Calculated values of the mean nearest-neighbour distance, band gap and density for 8 crystals of space group P-1 are summarized below. The calculations used rVV10 as implemented in VASP. The mean atomic mass needs no calculation, since it follows from the chemical formula alone.

```
crystal       mean nearest-neighbour distance (Å)  mean atomic mass (u)  band gap (eV)  density (g/cm³)
VCuH4O4                                    1.1816                 18.25           0.22            3.209
H6C14SN2OF2                                1.2506                 11.09           0.22            1.710
NiCuH4O4                                   1.1897                 19.03           0.26            3.920
As2H2C9S2Cl2                               1.4678                 23.23           0.77            2.445
TeH5C5N3                                   1.2190                 16.77           1.00            2.340
H5C9Cl                                     1.2165                  9.91           1.10            1.623
H5C5SN3                                    1.1909                  9.94           1.79            1.598
H5C5N3O                                    1.1551                  8.79           2.08            1.590
```

Averaged over the 4 crystals that contain nitrogen, the band gap is 1.27 eV. For the remaining crystals, the average is 0.59 eV. The density and the band gap broadly move in opposite directions: a higher density usually goes with a smaller band gap. Compared with H6C14SN2OF2, As2H2C9S2Cl2 has a higher density (2.445 g/cm³ versus 1.710 g/cm³) but a band gap that is larger (0.77 eV versus 0.22 eV), contrary to the general tendency.